For each of 14 crystals of three elements, the band gap, elastic constant C11 and elastic constant C44 given in the table were obtained from LDA calculations carried out with Quantum ESPRESSO 7.5.

<table>
<tr><th>crystal</th><th>structure</th><th>band gap (eV)</th><th>C11 (GPa)</th><th>C44 (GPa)</th></tr>
<tr><td>RbCaCl3</td><td>cubic perovskite</td><td>4.82</td><td>76</td><td>9</td></tr>
<tr><td>AlCuGe</td><td>half-Heusler</td><td>0.00</td><td>105</td><td>16</td></tr>
<tr><td>K3NaS2</td><td>Fd-3m</td><td>1.68</td><td>20</td><td>16</td></tr>
<tr><td>CsGaF4</td><td>I-4m2</td><td>5.64</td><td>54</td><td>17</td></tr>
<tr><td>Mg2AgSb</td><td>Heusler</td><td>0.00</td><td>100</td><td>20</td></tr>
<tr><td>VRuSi</td><td>half-Heusler</td><td>0.00</td><td>249</td><td>48</td></tr>
<tr><td>MgPb2S3</td><td>P-3m1</td><td>0.20</td><td>107</td><td>50</td></tr>
<tr><td>LiAg2Ge</td><td>Heusler</td><td>0.00</td><td>104</td><td>59</td></tr>
<tr><td>ZrPdGe</td><td>half-Heusler</td><td>0.73</td><td>213</td><td>78</td></tr>
<tr><td>Mg3ZnO4</td><td>R-3m</td><td>3.59</td><td>353</td><td>97</td></tr>
<tr><td>Al2CuRh</td><td>Heusler</td><td>0.00</td><td>209</td><td>108</td></tr>
<tr><td>RuWSi</td><td>half-Heusler</td><td>0.00</td><td>335</td><td>110</td></tr>
<tr><td>AlRu2W</td><td>Heusler</td><td>0.00</td><td>317</td><td>129</td></tr>
<tr><td>CaSiO3</td><td>cubic perovskite</td><td>4.32</td><td>412</td><td>223</td></tr>
</table>

Crystals with a higher elastic constant C11 tend to have a higher elastic constant C44 as well, although the trend is not without exceptions. One departure from the trend concerns AlCuGe and Mg2AgSb. With 105 GPa against 100 GPa, AlCuGe has the higher elastic constant C11, but its elastic constant C44 (16 GPa) is lower than that of Mg2AgSb (20 GPa).

Among the crystals in the table, CaSiO3 has the highest elastic constant C11, at 412 GPa, and K3NaS2 has the lowest elastic constant C11, at 20 GPa. Crystals that contain silicon, 3 in number, show a mean elastic constant C11 of 332 GPa, while the others show 151 GPa.